## A table of formation energy, effective electron mass, volume per atom and minimum direct gap for crystals that contain selenium

For 11 crystals that contain selenium, the formation energy, effective electron mass, volume per atom and minimum direct gap were calculated with r2SCAN+D3(BJ), using VASP. The results are gathered in the table below.

```json
[
  {"crystal": "Al2SeS", "structure": "P-6m2", "formation energy (eV/atom)": -0.9222, "electron mass (mₑ)": 0.508, "volume per atom (Å³)": 23.209, "minimum direct gap (eV)": 2.7},
  {"crystal": "Hf4SeS7", "structure": "P3m1", "formation energy (eV/atom)": -1.8492, "electron mass (mₑ)": 0.639, "volume per atom (Å³)": 22.787, "minimum direct gap (eV)": 1.7},
  {"crystal": "ZrHf2Se3S3", "structure": "P3m1", "formation energy (eV/atom)": -1.7253, "electron mass (mₑ)": 0.492, "volume per atom (Å³)": 23.760, "minimum direct gap (eV)": 1.3},
  {"crystal": "Ga2In2Se3S", "structure": "Cm", "formation energy (eV/atom)": -0.6731, "electron mass (mₑ)": 0.140, "volume per atom (Å³)": 26.143, "minimum direct gap (eV)": 1.1},
  {"crystal": "HfPtSe2S2", "structure": "Pm", "formation energy (eV/atom)": -1.0231, "electron mass (mₑ)": 0.423, "volume per atom (Å³)": 21.797, "minimum direct gap (eV)": 1.0},
  {"crystal": "ZrPtSn2Se8", "structure": "P2/m", "formation energy (eV/atom)": -0.6741, "electron mass (mₑ)": 0.477, "volume per atom (Å³)": 25.416, "minimum direct gap (eV)": 0.6},
  {"crystal": "WSe3", "structure": "P4/ncc", "formation energy (eV/atom)": -0.1294, "electron mass (mₑ)": 0.365, "volume per atom (Å³)": 28.571, "minimum direct gap (eV)": 0.6},
  {"crystal": "In4Te2SeS", "structure": "Cm", "formation energy (eV/atom)": -0.5439, "electron mass (mₑ)": 0.115, "volume per atom (Å³)": 31.921, "minimum direct gap (eV)": 0.6},
  {"crystal": "P2Te2Se", "structure": "R-3m", "formation energy (eV/atom)": 0.1393, "electron mass (mₑ)": 0.080, "volume per atom (Å³)": 24.148, "minimum direct gap (eV)": 0.5},
  {"crystal": "TaGaSe2S2", "structure": "Pm", "formation energy (eV/atom)": -0.8132, "electron mass (mₑ)": 0.290, "volume per atom (Å³)": 22.700, "minimum direct gap (eV)": 0.4},
  {"crystal": "Bi3SbTe3Se3", "structure": "Cm", "formation energy (eV/atom)": -0.3070, "electron mass (mₑ)": 0.132, "volume per atom (Å³)": 31.479, "minimum direct gap (eV)": 0.4}
]
```

The formation energy and the effective electron mass tend to move in opposite directions: where the formation energy is higher, the effective electron mass is mostly smaller. We should not read too much into this tendency. For WSe3 the formation energy is -0.1294 eV/atom and for Ga2In2Se3S it is -0.6731 eV/atom, so WSe3 has the higher formation energy. Its effective electron mass, however, is larger, at 0.365 mₑ against 0.140 mₑ.